For 8 sheets that contain hafnium, the mean nearest-neighbour distance, energy above the bulk and band gap given below were obtained from r2SCAN+rVV10 calculations performed with VASP.

| crystal | form | mean nearest-neighbour distance (Å) | energy above the bulk (J/m²) | band gap (eV) |
|---|---|---|---|---|
| HfTaTe4 | single layer | 2.8231 | 0.351 | 0.000 |
| Zr2HfSnSe8 | 2 layers | 2.6712 | 0.291 | 0.431 |
| HfSe2 | 4 layers | 2.6662 | 0.315 | 0.849 |
| ZrHfTe2S2 | single layer | 2.6538 | 0.301 | 0.000 |
| HfSeS | 3 layers | 2.5810 | 0.314 | 1.039 |
| HfTiSe2S2 | 2 layers | 2.4971 | 0.326 | 0.363 |
| Hf2TiS6 | single layer | 2.4664 | 0.304 | 1.048 |
| HfSnO3 | single layer | 2.0881 | 0.239 | 3.947 |

For most of the crystals, a larger band gap goes together with a smaller mean nearest-neighbour distance. Not all crystals follow this pattern. The band gap is larger for Zr2HfSnSe8 (0.431 eV) than for ZrHfTe2S2 (0.000 eV), whereas the mean nearest-neighbour distance of Zr2HfSnSe8 (2.6712 Å) is larger than that of ZrHfTe2S2 (2.6538 Å).